# Crystals that contain copper: density and bulk modulus

In this experiment the density and bulk modulus of 18 crystals that contain copper were computed with PET-OMAD-S, and UPET was used for all runs. The table collects the results.

```
crystal                density (g/cm³)  bulk modulus (GPa)
Nb2CuRu (P4/mmm)                 9.615               183.3
Cu2Pt (cubic Laves)             14.375               201.7
InCuAgSn (Pm)                    8.630                67.8
Cu3Pt (Cu3Au type)              12.998               184.6
SrZn4Cu (Cmmm)                   6.624                67.7
CuAg2Sn (P2_1/m)                 9.875               100.1
InCu3Rh2O6 (C2/m)                6.891               159.4
Ga2CuAgSe4 (P1)                  5.631                59.2
Mg3Cu3As4 (P-43m)                4.775                69.0
MgCuSn (half-Heusler)            5.899                67.5
LiCu2 (CdI2 type)                6.277                85.5
ZnCuS2 (P-4m2)                   4.448                81.2
YCu2Pb (Heusler)                 9.531                80.6
CuAg11Sn4 (Fmm2)                10.075                93.0
CaCu2SiTe4 (I-42m)               5.103                45.2
TaCu (P4/mmm)                   14.002               176.7
Cu5AgSn2 (Pm)                    9.448               109.3
Al4CuRh (I422)                   5.113               114.5
```

The density spans from 4.448 g/cm³ for ZnCuS2 to 14.375 g/cm³ for Cu2Pt. In most pairs of crystals, the one with the higher density also has the higher bulk modulus. The density of InCuAgSn is higher than that of Al4CuRh, 8.630 g/cm³ compared with 5.113 g/cm³, and still its bulk modulus is lower: 67.8 GPa for InCuAgSn, 114.5 GPa for Al4CuRh. The comparison of MgCuSn with ZnCuS2 shows yet another exception of the same kind. With 5.899 g/cm³, MgCuSn has the higher density (against 4.448 g/cm³ for ZnCuS2), and still its bulk modulus, 67.5 GPa, is lower than the 81.2 GPa obtained for ZnCuS2. Nb2CuRu and YCu2Pb have nearly the same density, 9.615 g/cm³ and 9.531 g/cm³, but clearly different bulk modulus: 183.3 GPa against 80.6 GPa.